**Table of volume per atom and lattice parameter b for crystals of space group P2/m that contain selenium**

For 17 crystals of space group P2/m that contain selenium, I calculated the volume per atom and lattice parameter b with PBEsol in GPAW. The results are in the table below. I should add that the mean atomic mass comes from the formula, not from the calculations.

| crystal | volume per atom (Å³) | b (Å) | mean atomic mass (u) |
|---|---|---|---|
| CsLuSeS | 28.49 | 4.04 | 104.73 |
| ScInTe2Se | 26.55 | 3.78 | 98.79 |
| AuBiSe4 | 25.20 | 3.92 | 120.31 |
| GaInTl2Se4 | 24.94 | 3.91 | 113.65 |
| Sn3SeS2 | 24.46 | 4.11 | 83.20 |
| Cd4Te2SeS | 23.80 | 4.03 | 101.98 |
| MnGaSe2Br | 23.54 | 3.64 | 72.50 |
| Ge2Sn4Se3S3 | 23.31 | 4.04 | 79.43 |
| KSc2AgSe4 | 23.12 | 3.86 | 69.10 |
| PdPtTe2Se2 | 21.85 | 3.87 | 119.11 |
| TaNb3Se8 | 21.22 | 3.40 | 90.95 |
| NiPdTe2Se2 | 20.40 | 3.73 | 96.38 |
| Ge3SeS2 | 19.79 | 3.82 | 60.16 |
| Ge6SeS5 | 19.36 | 3.80 | 56.25 |
| NaLiV2Se4 | 19.23 | 3.60 | 55.96 |
| NiCuSe2S2 | 16.72 | 3.64 | 57.38 |
| ScInSeO2 | 16.60 | 3.38 | 54.15 |

The largest lattice parameter b belongs to Sn3SeS2 (4.11 Å), and the smallest lattice parameter b to ScInSeO2 (3.38 Å). There is a general tendency for the volume per atom to be larger where the lattice parameter b is larger.

This does not hold for Ge2Sn4Se3S3 and ScInTe2Se. The lattice parameter b of Ge2Sn4Se3S3 is larger, at 4.04 Å against 3.78 Å, but its volume per atom is smaller, at 23.31 Å³ against 26.55 Å³. For ScInTe2Se and Ge6SeS5, the lattice parameter b hardly differs (3.78 Å against 3.80 Å), while the volume per atom differs clearly (26.55 Å³ against 19.36 Å³). Of the crystals in the table, 7 contain sulfur. Their mean lattice parameter b is 3.93 Å, while that of the others is 3.71 Å.